The table lists the density of states near the Fermi level, net spin moment per atom and work function of 6 films with (001) faces. All values were calculated with vdW-DF-C09 in SIESTA 5.4.2. The crystal structures had been relaxed beforehand with a different method, PBEsol.

<table>
<tr><th>crystal</th><th>crystal structure</th><th>film</th><th>DOS within 0.2 eV of the Fermi level (states/eV per atom)</th><th>net moment per atom (μB)</th><th>work function (eV)</th></tr>
<tr><td>Co4Ru(001)</td><td>C2/m</td><td>15.8 Å</td><td>1.536</td><td>1.0</td><td>4.2</td></tr>
<tr><td>FeMoSi2(001)</td><td>P2_1</td><td>4.7 Å</td><td>0.902</td><td>0.6</td><td>3.9</td></tr>
<tr><td>FeNi(001)</td><td>C2/m</td><td>4.3 Å</td><td>1.039</td><td>1.8</td><td>4.0</td></tr>
<tr><td>MnB(001)</td><td>Pnma</td><td>8.1 Å</td><td>0.694</td><td>0.7</td><td>4.8</td></tr>
<tr><td>MnO(001)</td><td>rock salt</td><td>8.7 Å</td><td>0.378</td><td>2.3</td><td>3.1</td></tr>
<tr><td>NiAu(001)</td><td>C2/m</td><td>17.1 Å</td><td>1.277</td><td>0.2</td><td>5.1</td></tr>
</table>

In most cases, the crystal with the larger net spin moment per atom has the smaller work function. Co4Ru(001) and FeMoSi2(001) go against this tendency. The net spin moment per atom of Co4Ru(001) is larger, at 1.0 μB against 0.6 μB. Yet its work function is larger, at 4.2 eV against 3.9 eV. The largest net spin moment per atom belongs to MnO(001). The smallest net spin moment per atom belongs to NiAu(001).